### Computed work function and density of states near the Fermi level for a set of films with (0001) faces

Calculations with PW91 in GPAW 26.7.0 supply the work function and density of states near the Fermi level of the 8 films with (0001) faces shown below. All structures used here were first relaxed with PBEsol.

| crystal | crystal structure | film | work function (eV) | DOS within 0.2 eV of the Fermi level (states/eV per atom) |
|---|---|---|---|---|
| IrRu2(0001) | CdI2 type | 19.7 Å | 5.2 | 1.12 |
| Cu(0001) | P6_3/mmc | 14.5 Å | 4.8 | 0.33 |
| Fe6GeSn(0001) | – | 8 Å, Ge at the surface | 4.6 | 0.71 |
| Fe3Sn(0001) | – | 8 Å, Sn at the surface | 4.6 | 0.70 |
| Pt2Si3(0001) | P6_3/mmc | 12.0 Å | 4.3 | 0.30 |
| Sb(0001) | R-3m | 14.7 Å | 4.3 | 0.11 |
| VSi2(0001) | – | 8 Å, V at the surface | 4.1 | 0.65 |
| NbVSi4(0001) | – | 8 Å, Nb at the surface | 3.7 | 0.76 |

The values of the density of states near the Fermi level and those of the work function vary independently of one another, as far as this table shows. Of the crystals listed, 3 contain silicon. Their mean work function is 4.0 eV, compared with 4.7 eV for the others. The largest work function in the table belongs to IrRu2(0001) (5.2 eV). The smallest is that of NbVSi4(0001) (3.7 eV).